### Results for crystals that contain tellurium: formation energy, volume per atom and density

For 8 crystals that contain tellurium, the formation energy, volume per atom and density were calculated with PBEsol using VASP 6.6.1, and the results are collected in the table below. Unlike the other columns, the mean atomic mass was not calculated. It is fixed by the formula of each crystal.

```
crystal       structure  formation energy (eV/atom)  volume per atom (Å³)  mean atomic mass (u)  density (g/cm³)
BiTe        zinc blende                      0.2538                44.931                 168.3             6.22
HgPbTeSe           P3m1                     -0.1403                35.871                 153.6             7.11
Hg4Te3Se           Pmm2                     -0.1524                33.144                 158.0             7.92
MgAg2SiTe4         Ama2                     -0.1280                30.548                  97.3             5.29
CaZn5Te6          P-31m                     -0.3419                24.339                  94.4             6.44
GaCuTeSe             Cc                     -0.3381                24.054                  85.0             5.87
Ge5Te2S3           R-3m                     -0.1681                21.552                  71.5             5.51
TeO2           P4_12_12                     -1.1194                14.423                  53.2             6.12
```

The formation energy ranges from -1.1194 eV/atom for TeO2 to 0.2538 eV/atom for BiTe. As the formation energy becomes higher, the volume per atom mostly becomes larger too, with some exceptions. Compare Ge5Te2S3 with CaZn5Te6: Ge5Te2S3 has the higher formation energy (-0.1681 eV/atom against -0.3419 eV/atom) but the smaller volume per atom (21.552 Å³ against 24.339 Å³).